### Results for crystals that contain silver: shear modulus, elastic constant C33 and density

Calculations with PBEsol in the unnamed plane-wave code gave the shear modulus, elastic constant C33 and density of 8 crystals that contain silver, which are listed in the table.

\begin{tabular}{lrrr}
\hline
crystal & shear modulus (GPa) & C33 (GPa) & density (g/cm³) \\
\hline
Mn6AlAgC2 (P4/mmm) & 110.89 & 360.65 & 7.285 \\
CuAgRu (P3m1) & 62.18 & 292.37 & 10.892 \\
V2AgSb3 (P-4m2) & 59.20 & 195.85 & 8.338 \\
NiAg2Sn (P4/nmm) & 30.98 & 130.37 & 10.110 \\
Zn2GaAgS4 (I-42m) & 28.40 & 97.13 & 4.518 \\
NaAg2 (P6/mmm) & 18.29 & 114.48 & 6.935 \\
Mg2AlAgTe4 (I-42m) & 13.68 & 52.98 & 4.559 \\
In2CuAg (P-3m1) & 12.78 & 117.24 & 8.270 \\
\hline
\end{tabular}

Across the table, the density ranged from 4.518 g/cm³ for Zn2GaAgS4 to 10.892 g/cm³ for CuAgRu. A higher elastic constant C33 tended to go with a higher density. Mn6AlAgC2 (elastic constant C33 360.65 GPa, density 7.285 g/cm³) and NiAg2Sn (elastic constant C33 130.37 GPa, density 10.110 g/cm³) did not fit: the crystal with the higher elastic constant C33 had the lower density.